# Calculated elastic constant C33, shear modulus, density of states near the Fermi level and volume per atom for crystals that contain palladium

What follows is a table of elastic constant C33, shear modulus, density of states near the Fermi level and volume per atom for 10 crystals that contain palladium, computed with PBEsol in GPAW.

\begin{tabular}{lrrrr}
\hline
crystal & C33 (GPa) & shear modulus (GPa) & DOS within 0.2 eV of the Fermi level (states/eV per atom) & volume per atom (Å³) \\
\hline
CdPdO2 (P4/mmm) & 153 & 29.2 & 0.446 & 12.200 \\
FePd (P4/mmm) & 294 & 90.0 & 0.632 & 13.257 \\
Li3Pd (I4/mmm) & 39 & 10.7 & 0.293 & 14.466 \\
Ti3Pd5 (P4/mmm) & 297 & 44.8 & 0.668 & 15.065 \\
MgPd (P4/mmm) & 118 & 37.7 & 0.283 & 15.501 \\
Ag3Pd (P-6m2) & 223 & 43.5 & 0.364 & 16.058 \\
Cd3Pd2 (P-3m1) & 194 & 24.1 & 0.381 & 19.073 \\
CuPdSb2 (P-3m1) & 177 & 31.6 & 0.396 & 19.600 \\
SrPdGe3 (I4mm) & 126 & 34.2 & 0.364 & 20.275 \\
PdPtTe2 (P-3m1) & 183 & 22.3 & 0.514 & 21.143 \\
\hline
\end{tabular}

For Li3Pd the elastic constant C33 is 39 GPa, the lowest in the set, whereas Ti3Pd5 reaches 297 GPa, the highest. Crystals with a higher elastic constant C33 mostly have a higher density of states near the Fermi level as well, though not in every case. Compare Ag3Pd with CdPdO2: Ag3Pd has the higher elastic constant C33, 223 GPa against 153 GPa, while its density of states near the Fermi level of 0.364 states/eV per atom is lower than the 0.446 states/eV per atom of CdPdO2.